Crystals that contain oxygen, band gap and formation energy

Calculated band gap and formation energy for 11 crystals that contain oxygen (PBEsol, GPAW).

```
crystal      structure  band gap (eV)  formation energy (eV/atom)
Re2MoO9         P4/mmm           0.00                       -1.79
Cu4SiGeO8         P3m1           0.00                       -1.10
BaY2PtO5          Immm           0.00                       -2.44
Ba2MnFeO6       P4/mmm           0.00                       -2.08
NiSbO3            R-3c           0.00                       -0.91
Y2V2S3O3         P-4m2           0.00                       -1.95
Mg2ZnSnO4         Cmmm           0.00                       -1.77
ZrGe3O8           Pmmm           1.07                       -2.11
SrSn2PbO6        Fm-3m           1.40                       -1.86
RbLaTa2O7       P4/mmm           2.22                       -2.97
Ba3SrTaNbO9       P3m1           3.18                       -3.01
```

NiSbO3 has the highest formation energy, at -0.91 eV/atom. Ba3SrTaNbO9 has the lowest, at -3.01 eV/atom. There is a general tendency here for a larger band gap to go with a lower formation energy. SrSn2PbO6 goes against this: its band gap is larger than that of BaY2PtO5 (1.40 eV against 0.00 eV), yet its formation energy of -1.86 eV/atom is higher than the -2.44 eV/atom of BaY2PtO5. Averaged over the 3 crystals that contain barium, the formation energy is -2.51 eV/atom. The remaining crystals average -1.81 eV/atom. Expect the PBEsol band gaps to be on the small side compared with measured ones.